Crystals that contain magnesium: bulk modulus, refractive index and Poisson's ratio

For 10 crystals that contain magnesium I calculated the bulk modulus, refractive index and Poisson's ratio with LDA, using VASP, and collected the results in the table below.

| crystal | structure | bulk modulus (GPa) | long-wavelength refractive index | Poisson's ratio |
|---|---|---|---|---|
| Mg4TeSe2S | Amm2 | 49 | 2.22 | 0.3592 |
| MgS | zinc blende | 62 | 2.04 | 0.3631 |
| MgZn2Se3 | Imm2 | 64 | 2.53 | 0.3351 |
| MgO | zinc blende | 132 | 1.73 | 0.3392 |
| MgZnO2 | P3m1 | 146 | 1.93 | 0.3607 |
| MgZnSn2O6 | R3 | 172 | 2.05 | 0.3215 |
| Mg4ZnO5 | Immm | 182 | 1.86 | 0.2257 |
| MgZnGe2O6 | R3 | 197 | 1.98 | 0.3047 |
| Mg2SiGeO6 | R3 | 204 | 1.83 | 0.2544 |
| MgZnSi2O6 | R3 | 219 | 1.85 | 0.2856 |

- On the whole, bulk modulus and Poisson's ratio move in opposite directions here. Where the bulk modulus is higher, the Poisson's ratio is usually lower.
- For MgZnO2 and MgZn2Se3, the bulk modulus is 146 GPa and 64 GPa, and the Poisson's ratio is 0.3607 and 0.3351. Here the crystal with the higher bulk modulus has the higher Poisson's ratio, against the tendency.
- The mean bulk modulus is 179 GPa for the 7 crystals that contain oxygen and 58 GPa for all the others.
- If you sort by bulk modulus, MgZnSi2O6 comes out on top with 219 GPa and Mg4TeSe2S at the bottom with 49 GPa.
- Take MgZnSi2O6 219 GPa, MgZnGe2O6 197 GPa, MgZnSn2O6 172 GPa. Only one element changes, moving down the periodic table, and the bulk modulus goes down at each step.